Mean nearest-neighbour distance, formation energy and minimum direct gap of crystals of three elements

Calculations with r2SCAN in GPAW supply the mean nearest-neighbour distance, formation energy and minimum direct gap of 6 crystals of three elements, which the following table sets side by side.

```
crystal	mean nearest-neighbour distance (Å)	formation energy (eV/atom)	minimum direct gap (eV)
CaTiO3 (R3m)	1.99	-3.366	3.402
B3Sb2As (I-4m2)	2.19	0.215	0.911
Rb2TiCl6 (Fm-3m)	2.61	-2.122	2.473
Zr2As2S (P-3m1)	2.64	-1.058	1.097
InTlS2 (I4/mcm)	2.71	-0.699	1.177
CdPbSe2 (I4/mcm)	2.84	-0.570	0.274
```

The table shows an opposing tendency: a larger minimum direct gap usually goes with a lower formation energy. With a minimum direct gap of 0.911 eV, B3Sb2As outranks CdPbSe2 at 0.274 eV. Its formation energy, however, comes out higher: 0.215 eV/atom for B3Sb2As against -0.570 eV/atom for CdPbSe2. Between CaTiO3, at -3.366 eV/atom, and B3Sb2As, at 0.215 eV/atom, lie the formation energies of all the other crystals.